Table of density of states near the Fermi level, surface energy and work function for films with (111) faces

VASP 6.6.1 was used with PBE for all entries. The table holds density of states near the Fermi level, surface energy and work function. It covers 18 films with (111) faces.

```
crystal,crystal structure,film,DOS within 0.2 eV of the Fermi level (states/eV per atom),surface energy (J/m²),work function (eV)
Pd(111),fcc,6.8 Å,2.5,1.3,5.2
YPb3(111),Cu3Au type,14.1 Å,0.6,0.4,3.7
TaAg3(111),Cu3Au type,9.6 Å,1.6,0.9,4.4
W(111),bcc,12.9 Å,0.6,3.6,4.1
MgCd3(111),Cu3Au type,5.1 Å,0.4,0.4,4.0
Ni(111),fcc,12.2 Å,1.8,1.9,5.0
NiPt3(111),Cu3Au type,6.7 Å,1.8,1.6,5.5
TiH2(111),fluorite,12.8 Å,0.7,1.3,4.1
Pt(111),fcc,6.9 Å,2.3,1.5,5.8
VPt3(111),Cu3Au type,11.3 Å,1.1,1.7,5.2
Sn(111),fcc,13.9 Å,0.5,0.3,3.8
In2Pt(111),antifluorite,18.7 Å,0.5,0.7,4.0
PdPt3(111),Cu3Au type,6.9 Å,2.2,1.5,5.6
Cu(111),fcc,16.8 Å,0.3,1.3,4.7
MnPt3(111),Cu3Au type,4.5 Å,1.2,1.6,5.2
LiPd3(111),Cu3Au type,9.0 Å,1.1,1.1,4.7
LuGa3(111),Cu3Au type,9.8 Å,0.4,0.9,4.1
Ti3Sn(111),Cu3Au type,9.6 Å,1.5,1.4,4.3
```

The surface energy tends to follow the work function. Crystals whose work function is larger mostly have a surface energy that is higher. Not every pair fits. Pd(111) has the larger work function, 5.2 eV compared with 4.1 eV for W(111). Its surface energy, 1.3 J/m², is lower than the 3.6 J/m² of W(111). W(111) has the highest surface energy in the table, at 3.6 J/m². Sn(111) has the lowest, at 0.3 J/m².